I computed the densities of states near the Fermi level for 15 crystals that contain tin with rSCAN, using GPAW, and collect the results in the following table. I took the crystal structures from earlier relaxations with rev-vdW-DF2. The column of mean atomic mass needs no calculation, since the formula determines it.

| crystal | structure | DOS within 0.2 eV of the Fermi level (states/eV per atom) | mean atomic mass (u) |
|---|---|---|---|
| Si4Ge2SnC3 | P3m1 | 0.210 | 41.23 |
| V2GeSnC2 | P3m1 | 0.714 | 52.87 |
| Cu2SnPbS5 | P3m1 | 0.682 | 68.14 |
| Si3Sn2Pb2C3 | P3m1 | 0.307 | 77.21 |
| Ag2SnPbS5 | P3m1 | 0.563 | 77.99 |
| ZrWSn2S4 | P-6m2 | 0.298 | 80.09 |
| ZrMoSnSe6 | P3m1 | 0.232 | 86.63 |
| Au2SnPbS5 | P3m1 | 0.527 | 97.79 |
| InCuSn | I4mm | 0.413 | 99.03 |
| Sn3Te2Se4 | P-3m1 | 0.207 | 103.02 |
| GeSnPb2C2 | P3m1 | 0.195 | 104.96 |
| ZnGe2SnTe5 | P3m1 | 0.470 | 107.48 |
| CdGe2SnTe5 | P3m1 | 0.540 | 112.71 |
| TiSnTe4 | P2/m | 0.443 | 112.83 |
| HfSnTe4 | P2/m | 0.367 | 134.60 |

In this table V2GeSnC2 has the highest density of states near the Fermi level, 0.714 states/eV per atom, and GeSnPb2C2 the lowest, 0.195 states/eV per atom. The density of states near the Fermi level and the mean atomic mass do not appear to be related in any clear way here. In the series Cu2SnPbS5 0.682 states/eV per atom, Ag2SnPbS5 0.563 states/eV per atom, Au2SnPbS5 0.527 states/eV per atom, one element moves down its group and the density of states near the Fermi level decreases every time. The density of states near the Fermi level is nearly the same for Si4Ge2SnC3 and Sn3Te2Se4 (0.210 states/eV per atom and 0.207 states/eV per atom), yet their mean atomic masses differ clearly: 41.23 u and 103.02 u.